The table below lists the formation energy and mean nearest-neighbour distance of 9 crystals of space group P-3m1, all calculated with PBE in VASP 6.6.1.

```
crystal,formation energy (eV/atom),mean nearest-neighbour distance (Å)
Hf2RuN3,-0.996,2.197
Zr4Al2CN,-0.913,2.464
NaTi2O3,-2.449,2.150
La2MgIn9,-0.318,3.309
AlCo3,-0.057,2.474
Sr2Li2Mg2O5,-2.347,2.227
ZrNb5N6,-1.125,2.215
Mg3P2,-0.657,2.594
Nb4BPTe2,-0.476,2.518
```

- In most cases, a crystal with a larger mean nearest-neighbour distance also has a higher formation energy.
- Against this trend, Sr2Li2Mg2O5 has a larger mean nearest-neighbour distance than Hf2RuN3 (2.227 Å and 2.197 Å), but a formation energy that is lower, −2.347 eV/atom as opposed to −0.996 eV/atom.
- Sr2Li2Mg2O5 and ZrNb5N6 have nearly the same mean nearest-neighbour distance, 2.227 Å and 2.215 Å, but clearly different formation energy, −2.347 eV/atom and −1.125 eV/atom.